Calculations with LDA, run in CP2K 2026.2, provide the Debye temperature and volume per atom of the 13 crystals that contain arsenic below.

| crystal | structure | elastic Debye temperature (K) | volume per atom (Å³) |
|---|---|---|---|
| GaInAsP | Pmm2 | 317 | 23.48 |
| In6SbAsP4 | C222 | 264 | 26.70 |
| SbAsTe2Se | R3m | 224 | 27.38 |
| Al4SbAs3 | P3m1 | 357 | 23.77 |
| In4Sb2AsP | I-4 | 230 | 29.75 |
| ZnGa2SiAs4 | I-42m | 358 | 21.53 |
| AsI3 | P-31m | 112 | 35.61 |
| AlInAsP | P3m1 | 332 | 23.58 |
| Al6SbAs4P | C222 | 390 | 22.82 |
| Al2AsP | P-4m2 | 458 | 21.13 |
| InSbAsN | P3m1 | 229 | 22.08 |
| GaIn3Sb2As2 | Pmm2 | 228 | 29.18 |
| Rb2BiAsO6 | Fm-3m | 467 | 13.55 |

As a rule, the Debye temperature is lower where the volume per atom is larger, with some exceptions. Al4SbAs3 runs against this trend. Its volume per atom is larger than that of InSbAsN (23.77 Å³ against 22.08 Å³), yet its Debye temperature is higher (357 K against 229 K). The table places Rb2BiAsO6 at the top in Debye temperature with 467 K and AsI3 at the bottom with 112 K. Among the crystals that contain aluminium, 4 in number, the Debye temperature averages 384 K. Among the rest it averages 270 K.